**Films that contain tin: electron affinity and minimum direct gap**

Let's start with the table. It has 6 films that contain tin, and the electron affinity and minimum direct gap for each come from calculations with PBE+D3(BJ) in CP2K.

| crystal | crystal structure | film | electron affinity (eV) | minimum direct gap (eV) |
|---|---|---|---|---|
| GeSnO4(100) | P-42_1m | 9.2 Å | 6.65 | 1.298 |
| SnO2(0001) | P3_121 | 10.4 Å | 5.68 | 1.567 |
| GeSnPbC(11-20) | R3m | 4.1 Å | 4.11 | 0.575 |
| GeSn3(11-20) | P3m1 | 9.1 Å, H-capped | 3.99 | 0.772 |
| GeSn(110) | zinc blende | 10.8 Å, H-capped | 3.95 | 0.518 |
| Mg2Sn(111) | antifluorite | 3.9 Å | 3.44 | 0.719 |

If you sort by minimum direct gap, you'll see that the electron affinity mostly goes up along with it, so a larger minimum direct gap tends to come with a larger electron affinity. Against the trend, SnO2(0001) has a larger minimum direct gap than GeSnO4(100), 1.567 eV against 1.298 eV, and an electron affinity that is smaller, 5.68 eV against 6.65 eV. Among these crystals, SnO2(0001) has the largest minimum direct gap, 1.567 eV, while GeSn(110) has the smallest, 0.518 eV.